### Single layers: effective electron mass, effective hole mass, mean nearest-neighbour distance and in-plane Young's modulus

We compute the effective electron mass, effective hole mass, mean nearest-neighbour distance and in-plane Young's modulus of 14 single layers with LDA, using SIESTA, and collect the results in the table.

```
crystal   electron mass (mₑ)  hole mass (mₑ)  mean nearest-neighbour distance (Å)  in-plane Young's modulus (N/m)
PbBrF                   0.42            0.89                               2.7049                            53.0
Bi2Te3                  0.09            0.51                               3.0772                            55.2
PbClF                   0.56            0.85                               2.6546                            56.2
Bi2TeSe2                0.09            0.66                               2.9335                            60.3
SnS2                    0.35            0.43                               2.5743                            72.7
HfSeS                   0.35            0.18                               2.5552                            79.4
ZrS2                    0.43            0.23                               2.5374                            80.3
Sc2TeSe2                0.67            0.16                               2.6592                            83.5
HfS2                    0.38            0.23                               2.5107                            87.4
WTe2                    0.33            0.43                               2.7220                            96.5
MoSe2                   0.61            0.69                               2.5268                           116.3
MoS2                    0.47            0.58                               2.3890                           138.8
HfIN                    0.72            0.41                               2.4157                           160.3
BN                      0.88            0.62                               1.4469                           282.8
```

Across the table, the in-plane Young's modulus gives no clear guide to the effective hole mass. The mean effective hole mass reaches 0.27 mₑ among the 3 crystals that contain hafnium and 0.55 mₑ among the rest. Of all entries, PbBrF has the largest effective hole mass, at 0.89 mₑ, and Sc2TeSe2 has the smallest, at 0.16 mₑ.